# Calculated minimum direct gaps of crystals that contain aluminium

For this numerical experiment the minimum direct gaps of 14 crystals that contain aluminium were calculated with PBEsol, using FLEUR MaX-R8.1, and the results are collected in the following table. All calculations start from crystal structures that had been relaxed beforehand with r2SCAN. The mean atomic mass listed for each crystal follows from its formula alone and does not come from the calculations.

| crystal | structure | mean atomic mass (u) | minimum direct gap (eV) |
|---|---|---|---|
| Sc2AlInN4 | C2/m | 36 | 1.76 |
| YAlCO | P6_3mc | 36 | 2.07 |
| GaAlN2 | Pca2_1 | 31 | 2.98 |
| LuScAl2O6 | I-42m | 37 | 2.99 |
| Al3SbAs2 | P3m1 | 59 | 0.66 |
| Sc3AlN4 | P2_1/m | 27 | 0.20 |
| AlB2As3 | P3m1 | 46 | 0.83 |
| Al4As3P | R3m | 45 | 2.02 |
| AlAuS2 | P-3m1 | 72 | 1.06 |
| YAl5N6 | P-3m1 | 26 | 1.14 |
| Mg2AlAgTe4 | I-42m | 87 | 1.63 |
| Zn4AlInO7 | P6_3/mmc | 40 | 1.24 |
| YAlN2 | P4/nmm | 36 | 0.28 |
| LaLuAl2O6 | I-42m | 46 | 3.77 |

In the present set, the minimum direct gap varies without any clear dependence on the mean atomic mass. Calculations of this kind do not show whether all of these crystals can actually be made, and some of them exist only on paper.